**Calculated elastic constant C44, minimum optical phonon frequency and maximum zone-centre phonon frequency without LO shift of crystals that contain cobalt**

This table contains calculated elastic constant C44, minimum optical phonon frequency and maximum zone-centre phonon frequency without LO shift for 16 crystals that contain cobalt. Method: MACE-MPA-0. Program: MACE 0.3.16.

| crystal | structure | C44 (GPa) | min. optical phonon at Γ (cm⁻¹) | max. phonon at Γ, no LO shift (cm⁻¹) |
|---|---|---|---|---|
| CoRe6Mo | P-6m2 | 68 | 78.6 | 180 |
| CoIrMo2 | P3m1 | 0 | 41.9 | 192 |
| Co2Au3 | R-3m | 40 | 39.0 | 197 |
| Co3IrRu | I4mm | 158 | 105.6 | 214 |
| CoAg | P4/nmm | 51 | 74.7 | 216 |
| FeCoNi2 | Heusler | 142 | 157.4 | 223 |
| TaAlCoAg | F-43m | 42 | 79.2 | 243 |
| MnCo3Ge3Pb | R3 | 36 | 79.2 | 250 |
| Fe3Co3Ni4 | P4mm | 129 | 65.6 | 254 |
| GaInCo2Cu2 | P-6m2 | 35 | -45.6 | 256 |
| CoMoSi2 | P4/mmm | 67 | 98.4 | 318 |
| Al2CoCu | P4mm | 87 | 145.1 | 319 |
| MnCo3Si3Pb | R3 | 53 | 102.8 | 360 |
| Hf3Co3SiGe2 | P-6 | 129 | 80.3 | 375 |
| NdCoAuSi3 | P-6m2 | 13 | -83.4 | 386 |
| CoRuSi2 | P4/mmm | 78 | 121.2 | 391 |

Where the elastic constant C44 is higher, the minimum optical phonon frequency is mostly higher as well. Against the trend, Fe3Co3Ni4, although its elastic constant C44 (129 GPa) is higher than that of MnCo3Si3Pb (53 GPa), has a minimum optical phonon frequency of 65.6 cm⁻¹, which is lower than the 102.8 cm⁻¹ of MnCo3Si3Pb. Negative phonon frequencies in the table correspond to imaginary modes, and these indicate instability of the structure in this form.